# Band gaps computed for crystals of space group R3m that contain phosphorus

Values of band gaps for 8 crystals of space group R3m that contain phosphorus follow. They were calculated with PBE in SIESTA. Geometries come from a prior relaxation with PBEsol. The mean atomic mass is not calculated but follows from the formula.

```
crystal	mean atomic mass (u)	band gap (eV)
Ga4SbAs2P	73	0.0
Ca3AsPO8	27	4.3
Al4GaSb4P	70	0.2
Al3In2As3P2	60	1.1
Ca3BiPO8	38	1.4
Y2Hf3PC4	79	0.0
Ca3SbPO8	31	3.2
Al2SbP	52	0.5
```

On the whole, the mean atomic mass is lower where the band gap is larger. Al3In2As3P2 is an exception: its band gap is larger than that of Al2SbP (1.1 eV against 0.5 eV), yet its mean atomic mass is higher (60 u against 52 u). Along Ca3AsPO8 4.3 eV, Ca3SbPO8 3.2 eV, Ca3BiPO8 1.4 eV, where one element descends its group, the band gap falls steadily.